# Exercise: net spin moment per atom, degree of spin polarisation near the Fermi level and density of states near the Fermi level for a set of crystals that contain zinc

The table below listed the net spin moment per atom, degree of spin polarisation near the Fermi level and density of states near the Fermi level of 9 crystals that contain zinc, all calculated with PBEsol in VASP 6.6.1.

| crystal | structure | net moment per atom (μB) | degree of spin polarisation (%) | DOS within 0.2 eV of the Fermi level (states/eV per atom) |
|---|---|---|---|---|
| Ca2MnZnO6 | P4/mmm | 0.2 | 58 | 0.8 |
| ZnNi3 | Cu3Au type | 0.3 | 40 | 1.0 |
| ZnCrFeHg | P4mm | 1.4 | 55 | 0.8 |
| Ho2ZnPd | P4/mmm | 1.8 | 82 | 3.8 |
| Mn6ZnInC2 | P4/mmm | 1.0 | 40 | 1.0 |
| TbZn2Ge | Heusler | 1.4 | 76 | 1.9 |
| ZnFeTe2 | R3m | 0.8 | 77 | 1.3 |
| TaMn3Zn4 | Cmmm | 1.0 | 16 | 0.6 |
| Mn3Zn5Ag2 | P4/mmm | 0.8 | 38 | 0.5 |

In this set, the density of states near the Fermi level ranged from 0.5 states/eV per atom for Mn3Zn5Ag2 to 3.8 states/eV per atom for Ho2ZnPd. When the crystals were compared by density of states near the Fermi level and by degree of spin polarisation near the Fermi level, a higher density of states near the Fermi level was mostly matched by a higher degree of spin polarisation near the Fermi level. This did not hold for ZnNi3 and Ca2MnZnO6. Although the density of states near the Fermi level was higher for ZnNi3 (1.0 states/eV per atom) than for Ca2MnZnO6 (0.8 states/eV per atom), the degree of spin polarisation near the Fermi level of ZnNi3 (40 %) was lower than that of Ca2MnZnO6 (58 %).